Below are the gap between filled and empty levels and maximum atomic spin moment of 9 point defects in crystals that contain zirconium. All values were calculated with PBEsol using CP2K 2026.2. All geometries come from an earlier relaxation with r2SCAN.

| crystal | crystal structure | defect | gap between filled and empty levels (eV) | max. spin moment of an atom (μB) |
|---|---|---|---|---|
| ZrO2 | Pca2_1 | Y-doped, cell of 24 atoms | 0.00 | 0.391 |
| ZrHfSe4 | – | Zr vacancy, sheet, cell of 23 atoms | 0.00 | 0.425 |
| ZrSiO4 | I4_1/amd | W-doped, cell of 48 atoms | 0.00 | 2.119 |
| ZrHfTi2O8 | Cmm2 | 25% V | 0.06 | 1.056 |
| Zr2HfTiO8 | I-4 | Zr vacancy (4-fold site), cell of 23 atoms | 0.09 | 0.641 |
| ZrPtSe2S2 | – | 12.5% I, sheet | 0.12 | 0.367 |
| ZrHfO4 | Pc | 12.5% N | 0.13 | 0.760 |
| BaZr2SnO6 | Pmm2 | Au-doped, cell of 40 atoms | 0.25 | 0.352 |
| Ba2ZrO4 | I4/mmm | V-doped, cell of 35 atoms | 0.46 | 1.023 |

The gap between filled and empty levels and the maximum atomic spin moment don't seem to be connected in any clear way here.